Lattice parameter c, effective hole mass, effective electron mass and lattice parameter b across crystals of space group P1, computed values

This report covers 6 crystals of space group P1. Their lattice parameter c, effective hole mass, effective electron mass and lattice parameter b were obtained from PBEsol+D3 calculations carried out with SIESTA 5.4.2.

```
crystal,c (Å),hole mass (mₑ),electron mass (mₑ),b (Å)
AlIn4SbAs3P,7.39,0.1,0.03,7.374
AlIn4SbAsP3,7.29,0.1,0.06,7.270
Al2In4SbAs3P2,7.26,0.1,0.07,7.250
Ga6Sb2AsP3,6.98,0.1,0.06,6.975
MgZn2CdO4,6.54,0.6,0.18,6.534
GaAg2BTeSe3,6.43,0.2,0.13,6.052
```

Every crystal holds the same position whether the table is ordered by lattice parameter b or by lattice parameter c. For the 3 crystals that contain indium, the lattice parameter c averages 7.31 Å, compared with 6.65 Å for all the others. The largest lattice parameter c belongs to AlIn4SbAs3P (7.39 Å), the smallest lattice parameter c to GaAg2BTeSe3 (6.43 Å).